UPET calculations with PET-OMAD-S provided the mean nearest-neighbour distance and surface energy of the 10 films with (100) faces that contain gold in the table.

| crystal | crystal structure | film | mean nearest-neighbour distance (Å) | surface energy (J/m²) |
|---|---|---|---|---|
| Hf4CuAu(100) | C2/m | 5.7 Å | 2.7904 | 2.5 |
| Zr2Au(100) | I4/mmm | 6.6 Å | 2.8530 | 1.8 |
| Au3Pd(100) | I4/mmm | 6.1 Å | 2.8047 | 1.4 |
| Ag8Au(100) | I4/mmm | 17.2 Å | 2.8206 | 1.2 |
| LaAl3Au(100) | I4mm | 6.5 Å | 2.6714 | 1.1 |
| ScAuGe(100) | P4/nmm | 11.9 Å | 2.6927 | 0.9 |
| Ca2Au2Pb(100) | P4/mbm | 7.9 Å | 2.9431 | 0.8 |
| K2Au3(100) | Immm | 4.8 Å | 2.9439 | 0.5 |
| CuAuSn4Bi4(100) | C2 | 6.6 Å | 2.6828 | 0.4 |
| K3AuGe4(100) | Pmmn | 16.4 Å | 2.8074 | 0.3 |

The largest and smallest values of the mean nearest-neighbour distance are those of K2Au3(100) (2.9439 Å) and LaAl3Au(100) (2.6714 Å). In this table the surface energy and the mean nearest-neighbour distance show no clear relation.